**Calculated formation energies of crystals of space group Pmm2**

The values in the table were not taken from experiment but calculated with PBEsol in Quantum ESPRESSO 7.5: they gave the formation energies of 11 crystals of space group Pmm2. We obtained the mean atomic mass from the formula of each crystal, not from the calculations.

```
crystal        formation energy (eV/atom)  mean atomic mass (u)
TaNb3As2N2                         −0.711                  79.7
Fe4TeSe3                           −0.053                  73.5
TiPbSeO2                           −1.716                  73.2
ZrTaNb2N4                          −1.471                  64.3
Mn2Co2Ni3Pd                        −0.002                  63.8
Si3Ge3SnC                           0.187                  54.1
Ti2Al6Co2NiCu                      −0.367                  41.5
Ti2NbAl5                           −0.396                  40.4
MgInP2C2                            0.344                  37.5
ZrTiV2N4                           −1.512                  37.1
Sc6AlInN8                          −1.673                  32.7
```

In this table, the formation energy and the mean atomic mass showed no clear relation to each other. We split the table into the 4 crystals that contain nitrogen and the others. The mean formation energy was −1.342 eV/atom for the first group and −0.286 eV/atom for the second.